# Computed density, basal-plane product of resistivity and mean free path and Drude plasma energy for a set of crystals of space group P4/nmm

The table lists the density, basal-plane product of resistivity and mean free path and Drude plasma energy of 11 crystals of space group P4/nmm, all calculated with PBEsol in VASP 6.6.1.

```
crystal,density (g/cm³),basal-plane product of resistivity and mean free path (×10⁻¹⁶ Ω m²),Drude plasma energy (eV)
TaW,18.272,6.858,7.633
NaAlGa,3.115,12.802,5.086
NaAlGe,3.223,45.916,1.896
NiPdGe,9.902,25.809,3.348
ScHfSn,8.382,14.535,3.002
NiIrGe,13.721,11.593,3.581
CrFe,8.181,5.438,5.607
TaAu,18.259,7.811,4.387
VAu,13.696,7.830,4.268
ScHfSb,8.626,11.028,3.507
AgAu,15.077,8.281,8.655
```

AgAu has the highest Drude plasma energy in the table, 8.655 eV, and NaAlGe has the lowest, at 1.896 eV. The basal-plane product of resistivity and mean free path and the Drude plasma energy tend to move in opposite directions: a larger basal-plane product of resistivity and mean free path usually comes with a lower Drude plasma energy. The tendency does not hold for NaAlGa and VAu. The basal-plane product of resistivity and mean free path of NaAlGa is larger (12.802 ×10⁻¹⁶ Ω m² against 7.830 ×10⁻¹⁶ Ω m²), but its Drude plasma energy is higher (5.086 eV against 4.268 eV). Averaged over the 3 crystals that contain germanium, the Drude plasma energy is 2.942 eV. For the remaining crystals it is 5.268 eV.